**Films that contain lead: surface energy, mean nearest-neighbour distance and minimum direct gap**

Below are 10 films that contain lead. For each one the table gives the surface energy, mean nearest-neighbour distance and minimum direct gap, as calculated with r2SCAN+rVV10 in the unnamed code.

| crystal | crystal structure | film | surface energy (J/m²) | mean nearest-neighbour distance (Å) | minimum direct gap (eV) |
|---|---|---|---|---|---|
| MoPbO4(001) | I4_1/a | 12.0 Å | 0.472 | 1.892 | 2.91 |
| Ti3Pb2O8(110) | C2/m | 5.3 Å | 0.835 | 1.920 | 3.11 |
| K2Ge2Pb2O7(10-10) | P-3 | 15.0 Å | 0.785 | 1.957 | 2.89 |
| CdPbSeS(11-20) | R3m | 10.4 Å | 0.410 | 2.608 | 2.11 |
| SnPb2Se3(11-20) | P-3m1 | 4.3 Å | 0.314 | 2.780 | 1.66 |
| PbS(110) | rock salt | 14.6 Å | 0.614 | 2.855 | 0.27 |
| Pb5Te3Se2(11-20) | R-3m | 6.7 Å | 0.605 | 2.907 | 0.54 |
| PbSe(110) | rock salt | 11.0 Å | 0.630 | 2.956 | 0.30 |
| RbPb2AsBr2(11-20) | P-6m2 | 4.3 Å | 0.313 | 2.957 | 1.71 |
| PbTe(110) | rock salt | 18.1 Å | 0.455 | 3.095 | 1.02 |

A larger minimum direct gap mostly comes with a smaller mean nearest-neighbour distance in this table, though not in every case. Exceptions exist. For RbPb2AsBr2(11-20), the minimum direct gap is 1.71 eV and the mean nearest-neighbour distance 2.957 Å, for PbS(110) they are 0.27 eV and 2.855 Å, so the minimum direct gap of RbPb2AsBr2(11-20) is larger while its mean nearest-neighbour distance is larger. The same happens with PbTe(110) and PbSe(110): PbTe(110) has a larger minimum direct gap than PbSe(110) (1.02 eV vs. 0.30 eV) but a larger mean nearest-neighbour distance (3.095 Å vs. 2.956 Å).